Computed density of states near the Fermi level, mean nearest-neighbour distance, product of resistivity and mean free path and Drude plasma energy for crystals of the CsCl type

We calculated the density of states near the Fermi level, mean nearest-neighbour distance, product of resistivity and mean free path and Drude plasma energy of 9 crystals of the CsCl type. The method was LDA. The calculations ran in VASP 6.6.1.

\begin{tabular}{lrrrr}
\hline
crystal & DOS within 0.2 eV of the Fermi level (states/eV per atom) & mean nearest-neighbour distance (Å) & resistivity × mean free path (×10⁻¹⁶ Ω m²) & Drude plasma energy (eV) \\
\hline
AlPd & 0.310 & 2.6167 & 7.88 & 8.20 \\
AlNi & 0.390 & 2.4571 & 7.15 & 7.42 \\
InRh & 0.559 & 2.7422 & 11.63 & 5.09 \\
YCu & 0.577 & 2.9339 & 10.89 & 5.33 \\
CuPd & 0.997 & 2.5415 & 8.44 & 6.12 \\
LaAg & 1.077 & 3.2104 & 9.43 & 5.44 \\
YMg & 1.214 & 3.2112 & 12.00 & 3.64 \\
AuIr & 1.496 & 2.7104 & 4.81 & 7.54 \\
TiMo & 1.590 & 2.6838 & 3.59 & 8.93 \\
\hline
\end{tabular}

As a rule, a larger mean nearest-neighbour distance goes with a larger product of resistivity and mean free path in this table. Not every pair follows the trend. For AuIr, the mean nearest-neighbour distance is 2.7104 Å and the product of resistivity and mean free path is 4.81 ×10⁻¹⁶ Ω m². For CuPd, they are 2.5415 Å and 8.44 ×10⁻¹⁶ Ω m². So AuIr has the larger mean nearest-neighbour distance but the smaller product of resistivity and mean free path. LaAg and InRh are another exception. LaAg has the larger mean nearest-neighbour distance, with 3.2104 Å against 2.7422 Å. Yet its product of resistivity and mean free path of 9.43 ×10⁻¹⁶ Ω m² is smaller than that of InRh, which is 11.63 ×10⁻¹⁶ Ω m². YMg has the largest mean nearest-neighbour distance, with 3.2112 Å. AlNi has the smallest, with 2.4571 Å.